## Calculated change in volume per atom and substitution energy for a set of point defects in crystals that contain indium

The following table summarizes calculated change in volume per atom and substitution energy for 9 point defects in crystals that contain indium. The calculations employed r2SCAN as implemented in the unnamed plane-wave code.

```json
[
  {"crystal": "GaIn4SbP4", "crystal structure": "R3m", "defect": "O-doped, cell of 30 atoms", "change in volume (%)": -2.34, "substitution energy (eV)": -0.7},
  {"crystal": "AlIn5Sb2P4", "crystal structure": "P3m1", "defect": "As-doped, cell of 36 atoms", "change in volume (%)": -1.27, "substitution energy (eV)": -0.7},
  {"crystal": "GaIn2Sb3", "crystal structure": "Imm2", "defect": "As-doped, cell of 30 atoms", "change in volume (%)": -1.20, "substitution energy (eV)": -0.1},
  {"crystal": "InTlP2", "crystal structure": "Cm", "defect": "Cd-doped, −2% biaxial strain in the (11-20) plane, cell of 36 atoms", "change in volume (%)": -0.26, "substitution energy (eV)": 1.0},
  {"crystal": "AlGaIn2As2P2", "crystal structure": "Fmm2", "defect": "Fe-doped, cell of 32 atoms", "change in volume (%)": -0.20, "substitution energy (eV)": 1.9},
  {"crystal": "InAs", "crystal structure": "zinc blende", "defect": "Sn-doped, cell of 32 atoms", "change in volume (%)": 0.99, "substitution energy (eV)": 1.2},
  {"crystal": "Sc9ZrIn2", "crystal structure": "P4/mmm", "defect": "Y-doped, cell of 24 atoms", "change in volume (%)": 1.29, "substitution energy (eV)": 0.3},
  {"crystal": "In2Si2O7", "crystal structure": "C2/m", "defect": "Bi-doped, cell of 33 atoms", "change in volume (%)": 1.87, "substitution energy (eV)": 1.4},
  {"crystal": "GaInN2", "crystal structure": "R3m", "defect": "Sn-doped, cell of 28 atoms", "change in volume (%)": 2.73, "substitution energy (eV)": 1.6}
]
```

Crystals that contain antimony, 3 in number, show a mean substitution energy of -0.5 eV, whereas the others show a mean of 1.2 eV. Crystals with a higher substitution energy tend to have a larger change in volume per atom. One departure from the trend concerns Fe-doped AlGaIn2As2P2 and Y-doped Sc9ZrIn2: the substitution energy of Fe-doped AlGaIn2As2P2 is higher (1.9 eV versus 0.3 eV), yet its change in volume per atom (-0.20 %) is smaller than that of Y-doped Sc9ZrIn2 (1.29 %). The defects considered are neutral. Their energies are given for atoms exchanged with the pure elements.